Results for minimum direct gap and formation energy of crystals that contain germanium

The minimum direct gap and formation energy of 9 crystals that contain germanium were calculated with r2SCAN by means of the unnamed code. The values are reported in the table below.

| crystal | minimum direct gap (eV) | formation energy (eV/atom) |
|---|---|---|
| SiGeO4 (P2) | 5.2 | -2.3808 |
| Ba2GeO4 (Pnma) | 5.0 | -2.7161 |
| ZrGeO4 (C2/m) | 4.6 | -2.6699 |
| Si5GeC6 (P3m1) | 3.5 | -0.2354 |
| Ti2GeSnO8 (Immm) | 2.0 | -2.5652 |
| GeSnO4 (P-42_1m) | 1.8 | -1.8030 |
| Hf4PdPt3Ge4 (P-43m) | 1.0 | -0.9962 |
| SiGe3 (P-3m1) | 0.6 | 0.0155 |
| Ge3As4 (P31c) | 0.3 | 0.1151 |

- The values of the formation energy extend from -2.7161 eV/atom, obtained for Ba2GeO4, up to 0.1151 eV/atom, obtained for Ge3As4.
- A tendency is seen for the minimum direct gap to decrease as the formation energy increases: crystals with a higher formation energy mostly show a smaller minimum direct gap.
- Comparison of SiGeO4 with ZrGeO4 shows a departure from this pattern. The formation energy of SiGeO4 is higher (-2.3808 eV/atom compared with -2.6699 eV/atom), whereas its minimum direct gap is larger (5.2 eV compared with 4.6 eV).
- Averaged over the 5 crystals that contain oxygen, the formation energy amounts to -2.4270 eV/atom. For the rest of the table the corresponding mean is -0.2752 eV/atom.